# Crystals that contain indium: Fermi velocity and density of states near the Fermi level

The Fermi velocity and density of states near the Fermi level in the following table were computed in VASP 6.6.1 with r2SCAN, for 9 crystals that contain indium. These values were computed on structures that had already been relaxed with PBEsol.

| crystal | mean Fermi velocity (×10⁵ m/s) | DOS within 0.2 eV of the Fermi level (states/eV per atom) |
|---|---|---|
| TaInNi2 (Heusler) | 3.924 | 0.526 |
| Li2InNi (F-43m) | 7.182 | 0.439 |
| In2TeS (R-3m) | 7.343 | 0.474 |
| InNiSi (I4mm) | 8.060 | 0.508 |
| InTlAs2 (P4/mmm) | 8.099 | 0.367 |
| AlInSbN (Pmm2) | 8.172 | 0.264 |
| InAg (P4/mmm) | 12.436 | 0.316 |
| InCd3 (Immm) | 13.249 | 0.288 |
| In3Ag (I4/mmm) | 13.252 | 0.388 |

- On the whole, the density of states near the Fermi level tends to be lower where the Fermi velocity is higher.
- Compare In3Ag and AlInSbN: the Fermi velocity is higher for In3Ag (13.252 ×10⁵ m/s, against 8.172 ×10⁵ m/s), but the density of states near the Fermi level is higher (0.388 states/eV per atom, against 0.264 states/eV per atom).
- Of all the crystals here, TaInNi2 has the highest density of states near the Fermi level (0.526 states/eV per atom), while AlInSbN has the lowest (0.264 states/eV per atom).